### Elastic constant C12 and formation energy of crystals that contain tantalum

The following table holds calculated elastic constant C12 and formation energy for 10 crystals that contain tantalum. We run all calculations with MACE-MPA-0 in MACE.

| crystal | C12 (GPa) | formation energy (eV/atom) |
|---|---|---|
| TaCo3Ru2 (P3m1) | 182.47 | 0.17 |
| TaCo2W2 (I4/mmm) | 244.79 | 0.09 |
| TaNbSiC (P4/mmm) | 241.30 | 0.00 |
| TiTaCo9Mo (P4mm) | 167.05 | -0.18 |
| TaNb2AlCo8 (R3m) | 177.02 | -0.21 |
| TiTaSi2 (R-3m) | 48.93 | -0.30 |
| HfTa6SiC4 (P-6m2) | 198.92 | -0.52 |
| TiTaRu2 (P4/mmm) | 159.56 | -0.56 |
| LaTaSi2O8 (I-4m2) | 57.02 | -3.02 |
| Zr2HfTaO8 (I-42m) | 126.10 | -3.36 |

In most cases, a higher elastic constant C12 goes together with a higher formation energy. One departure is seen for HfTa6SiC4, whose elastic constant C12 of 198.92 GPa is higher than the 167.05 GPa of TiTaCo9Mo, while its formation energy of -0.52 eV/atom is lower than the -0.18 eV/atom of TiTaCo9Mo.

A further case is TaNbSiC, which has a higher elastic constant C12 than TaCo3Ru2 (241.30 GPa and 182.47 GPa) but a formation energy that is lower than the one for TaCo3Ru2 (0.00 eV/atom versus 0.17 eV/atom). For the 4 crystals that contain cobalt, the mean formation energy is -0.03 eV/atom. For all others it is -1.29 eV/atom. The table places TaCo3Ru2 at one end of the formation energy range, with 0.17 eV/atom, and Zr2HfTaO8 at the other, with -3.36 eV/atom.